# Crystals of three elements compared by mean nearest-neighbour distance and density

For 13 crystals of three elements, the mean nearest-neighbour distance and density were calculated with the unnamed plane-wave code at the r2SCAN level and are given in the table. The column of mean atomic mass is derived from the formula of each crystal rather than calculated.

| crystal | structure | mean nearest-neighbour distance (Å) | density (g/cm³) | mean atomic mass (u) |
|---|---|---|---|---|
| MgZn4S5 | R3m | 2.3424 | 3.67 | 44.6 |
| TaSbO5 | P1 | 1.9225 | 6.64 | 54.7 |
| CdPbSe2 | R-3m | 2.9373 | 7.61 | 119.4 |
| Y2CuO4 | I4/mmm | 2.1026 | 5.90 | 43.6 |
| SiGe2Sn | Imm2 | 2.4699 | 4.87 | 73.0 |
| CaCuO2 | P4/mmm | 2.0588 | 4.84 | 33.9 |
| CaRu2O6 | P-31m | 1.9798 | 4.99 | 37.6 |
| AlGaPt | half-Heusler | 2.5598 | 9.38 | 97.3 |
| CrWN2 | R3 | 2.0695 | 12.00 | 66.0 |
| SrMgF4 | P4/mmm | 2.2717 | 4.00 | 31.3 |
| BaCo2O3 | Cmmm | 1.9871 | 5.71 | 50.5 |
| V2AlC | R-3m | 2.1976 | 4.84 | 35.2 |
| Cd3Se2S | C2/m | 2.7332 | 6.60 | 87.9 |

- There is a tendency for the mean atomic mass to be higher in crystals whose density is higher.
- This does not hold for Y2CuO4 and SiGe2Sn: Y2CuO4 has the higher density of the two, 5.90 g/cm³ compared with 4.87 g/cm³, while its mean atomic mass of 43.6 u is lower than the 73.0 u of SiGe2Sn.
- Density is mean atomic mass over volume per atom. The atoms of SiGe2Sn are heavier than those of Y2CuO4, but the volume per atom of SiGe2Sn (24.9 Å³ against 12.3 Å³) is larger by a greater factor, so SiGe2Sn is less dense.
- Of all crystals in the table, CrWN2 has the highest density, at 12.00 g/cm³. MgZn4S5 has the lowest, at 3.67 g/cm³.
- The density of SiGe2Sn is 4.87 g/cm³ and that of V2AlC is 4.84 g/cm³, almost equal. Their mean atomic masses differ clearly, 73.0 u against 35.2 u.